# Crystals with the zinc-blende structure: band gap, mean nearest-neighbour distance and density

11 crystals with the zinc-blende structure with their band gap, mean nearest-neighbour distance and density, calculated with TPSS in VASP 6.6.1.

```
crystal	band gap (eV)	mean nearest-neighbour distance (Å)	density (g/cm³)
BP	1.257	1.97	3.0
SiC	1.313	1.89	3.2
BN	4.448	1.57	3.5
CdS	1.236	2.57	4.6
InP	0.594	2.58	4.6
CdSe	0.706	2.69	5.3
GeSn	0.000	2.68	5.4
CdTe	0.815	2.86	5.5
ZnTe	1.424	2.65	5.6
PbTe	0.798	3.18	5.6
GePb	0.000	2.78	7.0
```

The largest mean nearest-neighbour distance belongs to PbTe at 3.18 Å, the smallest mean nearest-neighbour distance to BN at 1.57 Å. Mostly, a crystal with a higher density also has a larger mean nearest-neighbour distance. Against the trend, BN has a higher density than BP, 3.5 g/cm³ against 3.0 g/cm³, while its mean nearest-neighbour distance of 1.57 Å is smaller than the 1.97 Å of BP.